### Crystals that contain aluminium: minimum direct gap and formation energy

The table lists 8 crystals that contain aluminium with their minimum direct gap and formation energy. I calculated all values with optB88-vdW in SIESTA 5.4.2.

| crystal | structure | minimum direct gap (eV) | formation energy (eV/atom) |
|---|---|---|---|
| LuAlGa2S6 | R3 | 1.0 | −1.21 |
| AlGa2AsP2 | P3m1 | 1.1 | −0.49 |
| NbAlO4 | P-4m2 | 2.1 | −2.98 |
| NaLiAl2Se4 | C222_1 | 2.5 | −1.16 |
| ZnAl4CdO8 | F-43m | 3.2 | −2.84 |
| LaAlO3 | cubic perovskite | 3.7 | −3.67 |
| LaAlO3 | R-3c | 4.0 | −3.68 |
| YScAl2O6 | P-3m1 | 4.2 | −3.59 |

As a rule, the formation energy is lower where the minimum direct gap is larger, with some exceptions. I note an exception in AlGa2AsP2 and LuAlGa2S6. The minimum direct gap is 1.1 eV for AlGa2AsP2 and 1.0 eV for LuAlGa2S6, and the formation energy is −0.49 eV/atom and −1.21 eV/atom, so the formation energy of AlGa2AsP2 is higher. The crystals that contain oxygen, 5 in number, average 3.4 eV in minimum direct gap, while the rest average 1.5 eV.